### Log entry: longitudinal speed of sound and minimum direct gap of crystals that contain selenium

Table of longitudinal speed of sound and minimum direct gap for 17 crystals that contain selenium. The calculations were done in VASP 6.6.1 with PBE.

```
crystal      structure  longitudinal speed of sound (km/s)  minimum direct gap (eV)
MgPb2Se3         P-3m1                                 3.5                     0.60
Mg2PbSe3         P-3m1                                 4.1                     1.25
Zn2Cd2TeSe3       Pmm2                                 3.7                     0.38
MgCd2HgSe4        Pmm2                                 3.4                     0.46
ZnCdSe2         Pmc2_1                                 3.8                     0.74
Ge2Sn2Te3Se         Cm                                 3.0                     0.45
Mg2SnSe3         P-3m1                                 4.5                     0.89
Pb5Te4Se          C2/m                                 3.0                     0.75
Zn2Hg2SeS3        Pmm2                                 3.7                     0.27
MgZnSe2         Pmc2_1                                 4.3                     1.79
GeSe2            I-42d                                 2.6                     1.67
Zn2TeSe          P-4m2                                 3.9                     0.86
TlSe            I4/mcm                                 2.1                     0.72
ZnHg2Se3            C2                                 2.0                     1.01
Rb2SeBr6         Fm-3m                                 2.1                     2.03
SnSe2            Fd-3m                                 3.2                     0.50
CaTiSeO2        P4/mmm                                 6.8                     1.13
```

The longitudinal speed of sound of CaTiSeO2 is highest in the table at 6.8 km/s, while that of ZnHg2Se3 is lowest at 2.0 km/s. Sorting by minimum direct gap leaves the longitudinal speed of sound column without any clear trend. Calculations of this kind don't show whether all of these crystals can be made, and some exist only on paper.